This table holds 16 lead-doped crystals. For each one it gives the distance to the site's neighbours, substitution energy and change in volume per atom, as calculated with SevenNet-0+D3(BJ) in SevenNet 0.13.0.

| crystal | crystal structure | defect | mean distance to neighbours (Å) | substitution energy (eV) | change in volume (%) |
|---|---|---|---|---|---|
| MgAl2C2 | P-3m1 | Pb-doped, cell of 30 atoms | 2.28 | 4.327 | 4.291 |
| Bi3SbTe5Se | P1 | Pb-doped, cell of 30 atoms | 3.16 | -0.122 | 0.085 |
| InAlSb2 | R3m | Pb-doped, cell of 28 atoms | 2.99 | 0.506 | 2.637 |
| La2O3 | P-3m1 | Pb-doped, cell of 45 atoms | 2.64 | 6.139 | 0.407 |
| Sc2InN3 | P-3m1 | Pb-doped, cell of 36 atoms | 2.44 | 1.879 | 1.761 |
| Y2O3 | Ia-3 | Pb-doped, cell of 40 atoms | 2.42 | 6.917 | 1.043 |
| CdP2 | Pna2_1 | Pb-doped, cell of 24 atoms | 2.67 | 1.290 | 2.817 |
| Bi3SbTe3Se3 | Cm | Pb-doped, cell of 30 atoms | 3.13 | -0.113 | 0.195 |
| Sc2GaInN4 | P2_1/m | Pb-doped, cell of 32 atoms | 2.35 | 3.010 | 3.473 |
| Ga6AsP5 | R3 | Pb-doped, cell of 24 atoms | 2.65 | 1.755 | 3.688 |
| Al3Ga2InN6 | P3m1 | Pb-doped, cell of 36 atoms | 2.23 | 5.056 | 3.249 |
| BiSBr | Pnma | Pb-doped, cell of 24 atoms | 2.96 | -0.020 | 0.579 |
| As2Te3 | R-3m | Pb-doped, cell of 35 atoms | 3.12 | -0.243 | 1.575 |
| InSe | P6_3/mmc | Pb-doped, cell of 32 atoms | 2.83 | 0.529 | 0.501 |
| Bi2BrClO2 | Imma | Pb-doped, cell of 24 atoms | 2.51 | 0.801 | 1.642 |
| GaInSe2 | P-6m2 | Pb-doped, cell of 32 atoms | 2.79 | 0.558 | 0.560 |

Crystals with a higher substitution energy mostly have a smaller distance to the site's neighbours. There are exceptions. Compare Pb-doped La2O3 and Pb-doped Sc2GaInN4: substitution energy 6.139 eV and 3.010 eV, distance to the site's neighbours 2.64 Å and 2.35 Å. Here the crystal with the higher substitution energy has the larger distance to the site's neighbours, against the trend. The distance to the site's neighbours averages 3.14 Å over the 3 crystals that contain tellurium. Over the other crystals it averages 2.60 Å. The distance to the site's neighbours ranges from 2.23 Å for Pb-doped Al3Ga2InN6 to 3.16 Å for Pb-doped Bi3SbTe5Se. The defect energies refer to neutral defects. Atoms that are added or removed come from or go to the pure elements.